A data brief on crystals of space group Amm2 that contain oxygen: density of states near the Fermi level and lattice parameter c

For 10 crystals of space group Amm2 that contain oxygen, the density of states near the Fermi level and lattice parameter c were calculated with LDA, using SIESTA, and are listed in the table.

| crystal | DOS within 0.2 eV of the Fermi level (states/eV per atom) | c (Å) |
|---|---|---|
| CdSn3O4 | 0.06 | 9.07 |
| TiWO5 | 0.09 | 12.54 |
| IrWO5 | 0.23 | 12.25 |
| CuSn3O4 | 0.25 | 9.14 |
| IrMoO5 | 0.26 | 12.27 |
| WMoO5 | 0.29 | 12.89 |
| VWO5 | 0.41 | 12.32 |
| SrRu2PbO6 | 0.60 | 10.03 |
| BaSrRu2O6 | 0.63 | 10.21 |
| SrCaRu2O6 | 0.68 | 9.71 |

No clear trend links the density of states near the Fermi level to the lattice parameter c in the data shown. On average, the density of states near the Fermi level is 0.64 states/eV per atom for the 3 crystals that contain strontium, and 0.23 states/eV per atom for the rest. The highest density of states near the Fermi level in the table belongs to SrCaRu2O6, at 0.68 states/eV per atom, and the lowest to CdSn3O4, at 0.06 states/eV per atom. The calculations do not settle whether these crystals can all be made, and some are purely hypothetical.